The following table covers 7 crystals of space group P4/mbm. Their formation energy, degree of spin polarisation near the Fermi level and net spin moment per atom are not measured values but results of PBEsol calculations that I carried out with VASP.

```
crystal   formation energy (eV/atom)  degree of spin polarisation (%)  net moment per atom (μB)
Pr2SnPb2                       −0.44                             84.8                     0.968
Pr2Ge2Sn                       −0.75                             83.8                     0.910
SrRuO3                         −1.90                             30.4                     0.343
Nb2MnB2                        −0.70                             29.7                     0.079
MnCr2B2                        −0.49                             10.0                     0.178
MnMo2B2                        −0.51                              4.2                     0.423
Gd2Pd2Pb                       −0.84                              4.0                     2.832
```

Pr2SnPb2 has the highest formation energy in the table, at −0.44 eV/atom, while SrRuO3 has the lowest, at −1.90 eV/atom. I find no clear connection between the degree of spin polarisation near the Fermi level and the formation energy of these crystals.